**Table: lattice parameter a, band gap, formation energy and density for crystals of space group P3m1 that contain arsenic**

Below are the lattice parameter a, band gap, formation energy and density of 8 crystals of space group P3m1 that contain arsenic. None of these numbers comes from experiment. They were all calculated in the unnamed plane-wave code at the r2SCAN+SOC level.

```
crystal	a (Å)	band gap (eV)	formation energy (eV/atom)	density (g/cm³)
In3SbAsP	4.3735	0.00	-0.2965	5.335
Al2InBiAs2	4.2242	0.00	-0.2779	5.315
Ga3SbAsP	4.0679	0.00	-0.3438	5.068
B3SbAsP	3.4425	0.52	0.0261	4.984
Al2InSbAs2	4.2085	0.00	-0.3858	4.568
GaAlAs2	4.0003	1.10	-0.5358	4.484
Al2InAs2P	4.0690	1.76	-0.5559	4.066
Al3SbAsP	4.0803	0.63	-0.4867	3.542
```

Take the series B3SbAsP 0.52 eV, Al3SbAsP 0.63 eV, Ga3SbAsP 0.00 eV, In3SbAsP 0.00 eV. One element is swapped for the next one down its group. The band gap changes, but not in one direction. Now compare density and band gap. Crystals with a higher density mostly have a smaller band gap. This is a tendency, not a strict rule. The trend does not hold for every pair. Compare B3SbAsP with Al2InSbAs2. The density of B3SbAsP is 4.984 g/cm³, that of Al2InSbAs2 is 4.568 g/cm³. But the band gap of B3SbAsP is larger, at 0.52 eV against 0.00 eV.